Band gaps of crystals of four elements

Logged here are 9 crystals of four elements with their band gaps, computed at the SCAN level using VASP. The geometries used here come from an earlier relaxation with r2SCAN. The mean atomic mass given in the table is simply taken from the formula of each crystal.

| crystal | mean atomic mass (u) | band gap (eV) |
|---|---|---|
| HfNiRuSi2 (Cccm) | 78.9 | 0.00 |
| Zn2SnTe2Se (Cm) | 97.3 | 0.31 |
| YScAl2N4 (Cm) | 30.5 | 1.45 |
| GeSnSb4Te8 (P2/m) | 121.4 | 0.00 |
| AlGa3TlP5 (R3m) | 59.5 | 0.84 |
| Zn4TeSe2S (Pm) | 72.4 | 1.12 |
| YSc3InN5 (Imm2) | 40.9 | 1.06 |
| LaAl2BiO6 (P4/mmm) | 49.8 | 3.33 |
| Cs3Sn2PbI9 (P-3m1) | 132.4 | 0.77 |

- Averaged over the 3 crystals that contain aluminium, the band gap is 1.87 eV. For the remainder the average is 0.54 eV.
- By and large, the band gap falls as the mean atomic mass rises. Crystals whose mean atomic mass is higher tend to have a band gap that is smaller.
- It does not hold for Cs3Sn2PbI9 against HfNiRuSi2: mean atomic mass 132.4 u against 78.9 u, but band gap 0.77 eV against 0.00 eV, so the band gap of Cs3Sn2PbI9 is larger.

Calculations of this kind do not show whether all of these crystals can be made, and some exist only on paper.